Computed Fermi velocity and mean nearest-neighbour distance of crystals that contain tantalum

Calculations with PBE+SOC, performed in the unnamed plane-wave code, yield the Fermi velocity and mean nearest-neighbour distance of the 8 crystals that contain tantalum listed below.

| crystal | mean Fermi velocity (×10⁵ m/s) | mean nearest-neighbour distance (Å) |
|---|---|---|
| TaN (wurtzite) | 3.1 | 1.9776 |
| TaC (rock salt) | 9.4 | 2.2369 |
| TaGe (I-4m2) | 5.5 | 2.6050 |
| TaSi2 (I4/mmm) | 7.4 | 2.6870 |
| TaRe (Cmmm) | 6.2 | 2.7494 |
| TaMo (Cmmm) | 6.4 | 2.7594 |
| TaW (Cmmm) | 5.9 | 2.7928 |
| TaNb (Cmmm) | 5.1 | 2.8679 |

Of all crystals listed, TaNb has the largest mean nearest-neighbour distance (2.8679 Å) and TaN the smallest (1.9776 Å). Within this table, the mean nearest-neighbour distance and the Fermi velocity show no clear relation.